Below are the calculated density, mean nearest-neighbour distance, formation energy and density of states near the Fermi level of 10 crystals that contain palladium. All values were obtained with HSE06 in VASP 6.6.1.

```
crystal                density (g/cm³)  mean nearest-neighbour distance (Å)  formation energy (eV/atom)  DOS within 0.2 eV of the Fermi level (states/eV per atom)
AlPd3 (Cu3Au type)                 9.9                               2.7402                      −0.752                                                       0.44
PdPtSi (half-Heusler)             12.0                               2.4580                      −0.818                                                       0.36
HfPd3 (Cu3Au type)                13.2                               2.8101                      −1.035                                                       0.12
FePd3 (Cu3Au type)                10.7                               2.7383                      −0.346                                                       0.34
PdTe (rock salt)                   9.1                               2.7696                      −0.392                                                       0.49
Pd2Si (antifluorite)               8.8                               2.4577                      −0.741                                                       0.48
Pd3Sn (Fm-3m)                     11.3                               2.7537                      −0.649                                                       0.32
PdTe (NiAs type)                   9.1                               2.7908                      −0.476                                                       0.39
CuPd (CsCl type)                  10.4                               2.5989                      −0.218                                                       0.19
PdTe (zinc blende)                 7.3                               2.5833                      −0.217                                                       0.65
```

The highest density of states near the Fermi level in the table belongs to PdTe (zinc blende), at 0.65 states/eV per atom. The lowest density of states near the Fermi level belongs to HfPd3, at 0.12 states/eV per atom. In most cases, a higher density of states near the Fermi level goes with a lower density. The tendency does not hold for PdPtSi and CuPd. Although PdPtSi has the higher density of states near the Fermi level, 0.36 states/eV per atom compared with 0.19 states/eV per atom, its density of 12.0 g/cm³ is higher than the 10.4 g/cm³ of CuPd. The mean density of states near the Fermi level is 0.51 states/eV per atom among the 3 crystals that contain tellurium and 0.32 states/eV per atom among the others.